The table below lists the electron affinity, ionisation energy and band gap of 12 films that contain oxygen, calculated with revTPSS in VASP 6.6.1. With PBEsol, the crystal structures had been relaxed prior to the calculations reported here.

```
crystal            crystal structure                     film  electron affinity (eV)  ionisation energy (eV)  band gap (eV)
Ba2HfO4(001)                  I4/mmm                   13.3 Å                    0.73                     3.7            3.0
Ba2ZnO3(001)                    C2/c                    6.2 Å                    1.61                     4.0            2.4
Ba2Mn2Se2OF2(100)             I4/mmm                    4.2 Å                    3.30                     4.1            0.8
Ta3In3Se4O8(001)                   –   8 Å, Se at the surface                    5.46                     6.0            0.5
MgSnO3(0001)                     R-3                   18.8 Å                    3.15                     6.1            3.0
ZrHfO4(001)                   P2_1/c                    8.0 Å                    2.73                     6.3            3.6
MgSiO3(100)                        –  10 Å, Si at the surface                    3.08                     6.5            3.4
TaInO4(001)                        –    8 Å, O at the surface                    3.77                     6.6            2.8
TaAlO4(010)                     C2/c                   15.0 Å                    3.84                     7.0            3.2
CaSb2O6(11-20)                 P-31m                   10.5 Å                    5.16                     7.2            2.1
HfSiO4(010)                     Cmmm                   13.0 Å                    5.65                     7.3            1.6
GeSnO4(100)                     Cmmm                   12.9 Å                    7.06                     8.0            1.0
```

For electron affinity, the extremes are GeSnO4(100) with 7.06 eV and Ba2HfO4(001) with 0.73 eV. There is a tendency for the electron affinity to be larger where the ionisation energy is higher. For ZrHfO4(001) and Ba2Mn2Se2OF2(100), the tendency is reversed. Although ZrHfO4(001) has the higher ionisation energy (6.3 eV against 4.1 eV), its electron affinity of 2.73 eV is smaller than that of Ba2Mn2Se2OF2(100), 3.30 eV.